PBE calculations in VASP 6.6.1 supply the mean nearest-neighbour distance and c-axis Drude plasma energy for the 7 crystals of three elements of this table.

| crystal | mean nearest-neighbour distance (Å) | c-axis Drude plasma energy (eV) |
|---|---|---|
| TiAl2Co (P3m1) | 2.56 | 2.489 |
| Ti2TaRu3 (P4/mmm) | 2.68 | 3.579 |
| Hf2AlCu (P3m1) | 2.76 | 2.609 |
| LaCo2P2 (I4/mmm) | 2.40 | 3.964 |
| Co2NiRu (P4/mmm) | 2.54 | 5.454 |
| TiMoC (P3m1) | 2.12 | 2.195 |
| Cu2PdSn (P-6m2) | 2.52 | 6.913 |

Across these crystals, the mean nearest-neighbour distance gives no clear guide to the c-axis Drude plasma energy. With almost equal mean nearest-neighbour distance, 2.56 Å for TiAl2Co and 2.54 Å for Co2NiRu, the two differ clearly in c-axis Drude plasma energy: 2.489 eV against 5.454 eV. At 2.76 Å, the mean nearest-neighbour distance of Hf2AlCu is the largest in the table. That of TiMoC, at 2.12 Å, is the smallest.